The lattice parameter c and density of states near the Fermi level of 6 crystals of space group P-6m2 that contain silicon were calculated with PW91 in SIESTA and are tabulated below.

| crystal | c (Å) | DOS within 0.2 eV of the Fermi level (states/eV per atom) |
|---|---|---|
| BeSiN2 | 5.189 | 0.12 |
| ZnSiN2 | 5.469 | 0.28 |
| Ir4SiGe | 5.541 | 0.52 |
| MgSiN2 | 5.860 | 0.64 |
| Ti4PdSi | 5.487 | 0.93 |
| Co4SiGe | 4.952 | 1.05 |

BeSiN2 has the lowest density of states near the Fermi level (0.12 states/eV per atom), and Co4SiGe the highest (1.05 states/eV per atom). No consistent connection between lattice parameter c and density of states near the Fermi level appears in the table. The lattice parameter c of ZnSiN2 (5.469 Å) is close to that of Ti4PdSi (5.487 Å), while the density of states near the Fermi level is 0.28 states/eV per atom and 0.93 states/eV per atom respectively. The 3 crystals that contain nitrogen have a mean density of states near the Fermi level of 0.35 states/eV per atom, the others one of 0.83 states/eV per atom.